**Computed product of resistivity and mean free path, c-axis Drude plasma energy and density of states near the Fermi level of crystals of space group P3m1 that contain carbon**

Each row of the table is one of 6 crystals of space group P3m1 that contain carbon, and the columns give the product of resistivity and mean free path, c-axis Drude plasma energy and density of states near the Fermi level. All values come from calculations with PBE, run in GPAW.

| crystal | resistivity × mean free path (×10⁻¹⁶ Ω m²) | c-axis Drude plasma energy (eV) | DOS within 0.2 eV of the Fermi level (states/eV per atom) |
|---|---|---|---|
| MoSi2C3 | 29.2 | 1.3 | 0.25 |
| CrMoC | 7.7 | 6.1 | 0.67 |
| TiCrC | 13.6 | 2.1 | 0.84 |
| TiWC | 46.3 | 1.8 | 0.33 |
| TaWC | 11.1 | 6.0 | 0.34 |
| TiMoC | 20.4 | 2.2 | 0.63 |

In most cases, a crystal whose product of resistivity and mean free path is larger has a density of states near the Fermi level that is lower, although there are exceptions. TiCrC and CrMoC go against this tendency. The product of resistivity and mean free path of TiCrC (13.6 ×10⁻¹⁶ Ω m²) is larger than that of CrMoC (7.7 ×10⁻¹⁶ Ω m²), yet its density of states near the Fermi level (0.84 states/eV per atom) is higher than the density of states near the Fermi level of CrMoC (0.67 states/eV per atom).